For 10 point defects in crystals that contain lead I give here the maximum gap near the Fermi level and defect formation energy. The values come from my own calculations with PBE, run in CP2K.

```
crystal     crystal structure                                               defect  max. gap near the Fermi level (eV)  defect formation energy (eV)
ZrTiPb2O6                P4mm                    Zr interstitial, cell of 31 atoms                               1.416                         2.522
Ca3PbF8                 Pm-3m                  Pb-on-Ca antisite, cell of 24 atoms                               4.590                         4.814
ZrTi2Pb3O9               Pmm2           Pb vacancy (site 2 of 2), cell of 29 atoms                               1.736                         3.969
HfTiPb2O6                Pmm2  O vacancy (next to 1 Hf and 1 Ti), cell of 39 atoms                               1.322                         4.849
Pb2TeSe                  R-3m                  Te-on-Se antisite, cell of 32 atoms                               0.449                         0.399
CdPbSeS                   R3m                   Se-on-S antisite, cell of 28 atoms                               0.568                         0.074
MgPbC2N4                 C2/m                          C vacancy, cell of 31 atoms                               0.940                         2.286
Pb2SeS                   R-3m                   S-on-Se antisite, cell of 28 atoms                               0.327                         0.045
BaZr2PbO6                Pmm2            O vacancy (2-fold site), cell of 29 atoms                               1.383                         4.981
PbS                 rock salt                    Cu interstitial, cell of 33 atoms                               0.311                         1.393
```

A larger maximum gap near the Fermi level mostly goes with a higher defect formation energy in this table. The tendency does not hold for the Zr interstitial in ZrTiPb2O6 and the O vacancy in HfTiPb2O6: with 1.416 eV the maximum gap near the Fermi level of the Zr interstitial in ZrTiPb2O6 is larger than the 1.322 eV of the O vacancy in HfTiPb2O6, while the defect formation energy of the Zr interstitial in ZrTiPb2O6, 2.522 eV, is lower than that of the O vacancy in HfTiPb2O6, 4.849 eV. No crystal here exceeds the maximum gap near the Fermi level of the Pb-on-Ca antisite in Ca3PbF8, which is 4.590 eV, and none falls below that of the Cu interstitial in PbS, which is 0.311 eV. Defect energies in this entry are for neutral defects whose atoms are exchanged with the pure elements.